The table lists density, elastic constant C44 and elastic constant C11 for 8 crystals that contain carbon, all calculated at the SevenNet-l3i5 level with SevenNet.

```
crystal             density (g/cm³)  C44 (GPa)  C11 (GPa)
Hf2Nb2CrC5 (R3m)              9.607        173        455
Ti6VSiC4 (P-6m2)              4.676         62        332
Au2C3I (R-3m)                 9.924         36        178
Nb2C (CdI2 type)              7.652         58        309
TiZnCS (R3m)                  3.726         11         98
Ta4CrC5 (R-3m)               12.848        171        482
ZrHfAl4C5 (R3m)               5.476        117        351
Sr2Sc2As2C (P-6m2)            4.056         23         86
```

At 12.848 g/cm³, the density of Ta4CrC5 is the highest in the set, while TiZnCS sits at the bottom with 3.726 g/cm³. Sorting by density puts the crystals roughly, but not strictly, in order of rising elastic constant C11. Not every pair fits. Au2C3I has 9.924 g/cm³ for the density and ZrHfAl4C5 has 5.476 g/cm³, but the elastic constant C11 of Au2C3I (178 GPa) is lower than that of ZrHfAl4C5 (351 GPa).